# Computed values for crystals of space group P1: mean nearest-neighbour distance and formation energy

For 13 crystals of space group P1, we collect here the mean nearest-neighbour distance and formation energy as calculated with PBE using VASP. Only the mean atomic mass is not computed here. It is fixed by the formula of each crystal.

```
crystal      mean nearest-neighbour distance (Å)  formation energy (eV/atom)  mean atomic mass (u)
SnPbTeSe                                  2.9626                     -0.4088                133.12
Ge2Sb2Te5                                 2.8573                     -0.0763                114.09
In2CdTe4                                  2.8325                     -0.3679                121.78
PdPt3Bi3Sb5                               2.7320                     -0.3484                160.62
TaVTe5Se3                                 2.7307                     -0.3014                110.68
AlGa3Sb2As2                               2.5416                     -0.2344                 78.69
Ga5Sb3AsP                                 2.5058                     -0.2270                 81.98
Ga7Sb3As2P2                               2.4758                     -0.2546                 76.08
Si10GeSn8C                                2.3764                      0.2133                 65.76
ZrWS4                                     2.3041                     -0.6466                 67.22
GaIn5As4N2                                2.2856                     -0.0750                 80.96
Ga6AsP4N                                  2.2208                     -0.3246                 52.60
Al5In3O12                                 1.9352                     -2.3763                 33.57
```

Knowing the formation energy of a crystal here tells us little about its mean nearest-neighbour distance. Taken as a group, the 3 crystals that contain indium show a mean formation energy of -0.9397 eV/atom. For the remaining crystals the mean is -0.2609 eV/atom.